A table of formation energy, lattice parameter a and band gap for crystals of space group Imm2 that contain gallium

This table covers 10 crystals of space group Imm2 that contain gallium. For each, it gives the formation energy, lattice parameter a and band gap, calculated with PBE in CP2K.

| crystal | formation energy (eV/atom) | a (Å) | band gap (eV) |
|---|---|---|---|
| YGa3InN5 | −0.224 | 3.16 | 0.527 |
| Ga3SbAs2 | −0.282 | 4.20 | 0.000 |
| Sc4GaIn2N7 | −1.001 | 3.22 | 1.109 |
| GaIn2Sb2P | −0.133 | 4.42 | 0.000 |
| CaAl2Ga2 | −0.291 | 4.22 | 0.000 |
| Ga5Sb2As2P | −0.252 | 4.18 | 0.000 |
| Al4GaIn2N7 | −0.796 | 3.25 | 1.278 |
| GaIn2AsP2 | −0.295 | 4.16 | 0.248 |
| GaB2Sb2As | 0.195 | 3.84 | 0.440 |
| Al2GaAsP2 | −0.545 | 3.95 | 1.543 |

In most cases, a larger lattice parameter a goes with a smaller band gap. Al2GaAsP2 and YGa3InN5 go against this trend. The lattice parameter a of Al2GaAsP2 is larger (3.95 Å against 3.16 Å). Yet its band gap is larger: 1.543 eV against 0.527 eV. The largest lattice parameter a in the table belongs to GaIn2Sb2P (4.42 Å). The smallest lattice parameter a belongs to YGa3InN5 (3.16 Å).